**Density of states near the Fermi level and work function across films with (100) faces**

We ran PBEsol in Quantum ESPRESSO on 7 films with (100) faces. What came out is the density of states near the Fermi level and work function you see in the table. One thing to know: the crystal structures came from an earlier relaxation with LDA.

```
crystal	crystal structure	film	DOS within 0.2 eV of the Fermi level (states/eV per atom)	work function (eV)
PdS2(100)	Pbca	8.3 Å	0.3	5.4
PtIrSi2(100)	–	7 Å, Ir at the surface	0.5	5.0
Pt2IrRuSi4(100)	–	7 Å, Ru at the surface	0.5	4.8
VO2(100)	rutile	11.3 Å	0.6	5.7
NiCuRu2(100)	–	8 Å, Cu at the surface	1.1	4.9
NiRu(100)	–	8 Å, Ni at the surface	1.4	5.1
NiRhRu2(100)	–	8 Å, Rh at the surface	1.4	5.4
```

The work function runs from 4.8 eV for Pt2IrRuSi4(100) up to 5.7 eV for VO2(100). In this set of crystals, the density of states near the Fermi level and the work function don't show a clear connection. Split the table. The 4 crystals that contain ruthenium have a mean work function of 5.0 eV. The others have 5.4 eV.